For each of 11 point defects in crystals that contain arsenic, the maximum shift of a host atom, outward shift of the neighbours and defect formation energy were calculated with PET-OMat-S in UPET and entered in the table below.

\begin{tabular}{lrrrrr}
\hline
crystal & crystal structure & defect & max. shift of a host atom (Å) & mean outward shift of neighbours (Å) & defect formation energy (eV) \\
\hline
Al4GaAs4P & R3m & As vacancy (site 3 of 4), cell of 39 atoms & 0.332 & -0.173 & 3.61 \\
In4AsP3 & R3m & In vacancy (site 3 of 4), +1\% biaxial strain in the (0001) plane, cell of 31 atoms & 0.445 & -0.175 & 3.58 \\
Al2Ga2As3P & Cm & As vacancy (site 3 of 3), cell of 31 atoms & 0.445 & -0.138 & 3.37 \\
In7As6P & R3 & In vacancy (site 1 of 3), cell of 27 atoms & 0.257 & -0.223 & 3.34 \\
ScGaInAs3 & P3m1 & In vacancy, cell of 23 atoms & 0.272 & -0.129 & 3.33 \\
Ga4AsP3 & P-4m2 & P vacancy (site 2 of 2), cell of 31 atoms & 0.141 & -0.133 & 3.11 \\
Ga4As3P & P-43m & As vacancy, cell of 31 atoms & 0.217 & -0.210 & 2.98 \\
Zr2As3P & Pm & As vacancy (site 5 of 6), cell of 23 atoms & 0.127 & 0.007 & 2.10 \\
Ga3BAs4 & P3m1 & B vacancy, cell of 31 atoms & 0.402 & 0.091 & 0.17 \\
In4SbAsP2 & Pm & P-on-As antisite, cell of 32 atoms & 0.073 & -0.066 & 0.05 \\
In2SbAs & R3m & As-on-Sb antisite (site 2 of 2), cell of 32 atoms & 0.133 & -0.123 & -0.26 \\
\hline
\end{tabular}

Sorting the table by defect formation energy shows the maximum shift of a host atom increasing for the most part. An exception is the In vacancy in In7As6P: its defect formation energy is higher than that of the B vacancy in Ga3BAs4 (3.34 eV against 0.17 eV), yet its maximum shift of a host atom is smaller (0.257 Å against 0.402 Å).

A further exception is the As vacancy in Al4GaAs4P: its defect formation energy of 3.61 eV is higher than the 3.37 eV of the As vacancy in Al2Ga2As3P, yet its maximum shift of a host atom of 0.332 Å is smaller than the 0.445 Å of the As vacancy in Al2Ga2As3P. The defect formation energy hardly separates the As vacancy in Al2Ga2As3P (3.37 eV) from the In vacancy in ScGaInAs3 (3.33 eV), yet the maximum shift of a host atom does, at 0.445 Å and 0.272 Å. The defects are treated as neutral, and the pure elements serve as the reference for the atoms exchanged.